Here are 7 films that contain silicon, each with its density of states near the Fermi level, mean nearest-neighbour distance and surface energy as calculated using PBE in Quantum ESPRESSO.

```
crystal	crystal structure	film	DOS within 0.2 eV of the Fermi level (states/eV per atom)	mean nearest-neighbour distance (Å)	surface energy (J/m²)
TaWSi4(100)	Cmmm	4.6 Å	0.87	2.577	2.10
FeSi2(111)	fluorite	12.4 Å	0.81	2.298	1.32
WSiGe(110)	I4mm	7.0 Å	0.66	2.552	1.91
Zr2Si3Ge(100)	C2	4.5 Å	0.59	2.537	1.33
ZrNiSi2(010)	Pmn2_1	5.7 Å	0.59	2.428	2.01
Co2NiSi6(101)	I4/mmm	3.7 Å	0.48	2.304	1.53
Ni2SiGe(010)	Pmc2_1	17.2 Å	0.45	2.309	1.89
```

Where the surface energy is higher, the mean nearest-neighbour distance is usually larger as well. The comparison of Ni2SiGe(010) with Zr2Si3Ge(100) goes against the trend. With 1.89 J/m² to 1.33 J/m², Ni2SiGe(010) has the higher surface energy, but with 2.309 Å to 2.537 Å, its mean nearest-neighbour distance is the smaller of the two. Of all the crystals here, TaWSi4(100) has the highest surface energy, at 2.10 J/m², and FeSi2(111) the lowest surface energy, at 1.32 J/m².